For 7 crystals of space group P-62m we calculated the mean nearest-neighbour distance, minimum direct gap and elastic constant C44 with PBEsol in the unnamed code, and the results are gathered in the table below.

```
crystal  mean nearest-neighbour distance (Å)  minimum direct gap (eV)  C44 (GPa)
BaF2                                    2.64                    6.355       25.9
BaI2                                    3.50                    2.811       13.9
BaLiP                                   2.99                    0.706       31.2
BaCl2                                   3.11                    4.409       17.5
CaLiP                                   2.74                    1.278       51.6
BaBr2                                   3.26                    3.674       15.5
SrLiP                                   2.86                    1.212       42.6
```

The highest elastic constant C44 in the table belongs to CaLiP (51.6 GPa), and the lowest to BaI2 (13.9 GPa). The mean nearest-neighbour distance and the elastic constant C44 broadly move in opposite directions here, with a larger mean nearest-neighbour distance typically paired with a lower elastic constant C44. SrLiP and BaF2 break the pattern: SrLiP has the larger mean nearest-neighbour distance of the two (2.86 Å versus 2.64 Å), and still its elastic constant C44 (42.6 GPa) is higher than that of BaF2 (25.9 GPa). A clean trend appears in the series CaLiP 51.6 GPa, SrLiP 42.6 GPa, BaLiP 31.2 GPa: as one element is exchanged for the next one down its group, the elastic constant C44 goes down at each step.